**Crystals of space group P3m1: minimum direct gaps**

We calculated the minimum direct gaps of 13 crystals of space group P3m1 with PBE0, using PySCF. The results are listed below. These calculations start from structures relaxed with r2SCAN. No calculation is needed for the mean atomic mass, since the formula determines it.

```
crystal    mean atomic mass (u)  minimum direct gap (eV)
ScAgS2                     54.2                     3.64
InAlSb2                    96.3                     1.59
AlGaInSb3                  96.1                     1.03
Ga3AsN4                    42.5                     1.67
AlGaInP3                   50.7                     2.58
Si3Sn                      50.7                     1.39
LiScS2                     29.0                     4.50
Si5Sn                      43.2                     1.63
AlGaInN3                   42.3                     2.63
AlGaInAs3                  72.7                     1.47
Ga3AlN4                    36.5                     4.28
GaB2As3                    52.7                     2.00
SiGe3                      61.5                     1.52
```

Of all entries, LiScS2 has the largest minimum direct gap (4.50 eV) and AlGaInSb3 the smallest minimum direct gap (1.03 eV). Compared pair by pair, the crystal whose mean atomic mass is higher usually has the smaller minimum direct gap. ScAgS2 and Ga3AsN4 go against this tendency. ScAgS2 has the higher mean atomic mass (54.2 u against 42.5 u), yet its minimum direct gap is larger: 3.64 eV against 1.67 eV. The same happens with InAlSb2 and Si3Sn: InAlSb2 has the higher mean atomic mass, 96.3 u versus 50.7 u, while its minimum direct gap, 1.59 eV, is larger than that of Si3Sn, 1.39 eV. The minimum direct gap decreases at every step of the series AlGaInN3 2.63 eV, AlGaInP3 2.58 eV, AlGaInAs3 1.47 eV, AlGaInSb3 1.03 eV, where only one element changes down a group.